Here 12 crystals that contain selenium are listed with band gap, density and volume per atom. These values were calculated in the unnamed plane-wave code with HSE06. The mean atomic mass is taken from the formula, not from the calculations.

<table>
<tr><th>crystal</th><th>mean atomic mass (u)</th><th>band gap (eV)</th><th>density (g/cm³)</th><th>volume per atom (Å³)</th></tr>
<tr><td>Pb2TeSe (Pmmn)</td><td>155</td><td>0.88</td><td>8.061</td><td>31.981</td></tr>
<tr><td>PbSe (rock salt)</td><td>143</td><td>0.78</td><td>8.087</td><td>29.380</td></tr>
<tr><td>In2CuAgTe2Se2 (C2)</td><td>102</td><td>0.82</td><td>5.759</td><td>29.346</td></tr>
<tr><td>GeSn2TeSe3 (Cm)</td><td>96</td><td>0.00</td><td>5.889</td><td>27.172</td></tr>
<tr><td>In3Ag3Te5Se (Cm)</td><td>115</td><td>0.00</td><td>7.216</td><td>26.560</td></tr>
<tr><td>Zn3Al3SbAs2Se3 (Cm)</td><td>65</td><td>1.88</td><td>4.514</td><td>24.082</td></tr>
<tr><td>CdCu2SnSe3S (Cm)</td><td>78</td><td>0.82</td><td>5.431</td><td>23.971</td></tr>
<tr><td>ZnSe (wurtzite)</td><td>72</td><td>2.38</td><td>5.170</td><td>23.183</td></tr>
<tr><td>LiGaSeS (I2_12_12_1)</td><td>47</td><td>3.66</td><td>3.602</td><td>21.634</td></tr>
<tr><td>SiSeS (P4/mbm)</td><td>46</td><td>0.00</td><td>3.995</td><td>19.275</td></tr>
<tr><td>Cu4SeO (P-43m)</td><td>58</td><td>2.37</td><td>5.417</td><td>17.838</td></tr>
<tr><td>Ti5Se4 (I4/m)</td><td>62</td><td>0.00</td><td>5.765</td><td>17.770</td></tr>
</table>

The density is highest for PbSe (8.087 g/cm³). It is lowest for LiGaSeS (3.602 g/cm³). A higher mean atomic mass mostly goes with a higher density. This is a tendency, not a strict rule. The tendency fails for Zn3Al3SbAs2Se3 and Cu4SeO. The mean atomic mass is 65 u for Zn3Al3SbAs2Se3 and 58 u for Cu4SeO. The density is 4.514 g/cm³ for Zn3Al3SbAs2Se3 and 5.417 g/cm³ for Cu4SeO, so that of Zn3Al3SbAs2Se3 is lower. Zn3Al3SbAs2Se3 has heavier atoms than Cu4SeO. Its density is nevertheless lower. The extra room per atom accounts for this, with 24.082 Å³ for Zn3Al3SbAs2Se3 and 17.838 Å³ for Cu4SeO. Mass per atom divided by volume per atom gives the density.